We calculated the elastic constant C13 and elastic constant C44 of 18 crystals of space group P3m1 with PET-OMAD-S, running UPET 0.3.1, and the values are set out in the table below.

```
crystal      C13 (GPa)  C44 (GPa)
Ga5InAs5N         38.0      30.50
InB2SbP2          54.0      45.49
InAuPdSb          77.7      39.25
AlIn5Sb4As2       28.9      19.22
MgPbAs2           18.6      13.13
Ga3InB2Sb6        33.0      24.35
In8Sb4As3P        27.3      17.86
Hg3Te2S           30.6      10.44
Ga3BiSbP          29.6      21.83
Ta4VWC6          234.8     208.77
Zn2TeSe           31.1      20.59
Zn3CdSe4          36.3      19.87
Zn5CdTe6          26.0      18.48
Cd3Hg3SeS5        41.9      11.92
Al3Ga5As5N3       55.8      37.24
B3P2N             63.0     147.32
Ga2InAs3          32.0      26.54
ZnHgSeS           41.6      19.11
```

As a tendency, the elastic constant C44 increased along with the elastic constant C13 across the table. An exception was found in Cd3Hg3SeS5 and Ga3BiSbP. Although the elastic constant C13 was higher for Cd3Hg3SeS5 (41.9 GPa) than for Ga3BiSbP (29.6 GPa), the elastic constant C44 of Cd3Hg3SeS5 was lower: 11.92 GPa against 21.83 GPa.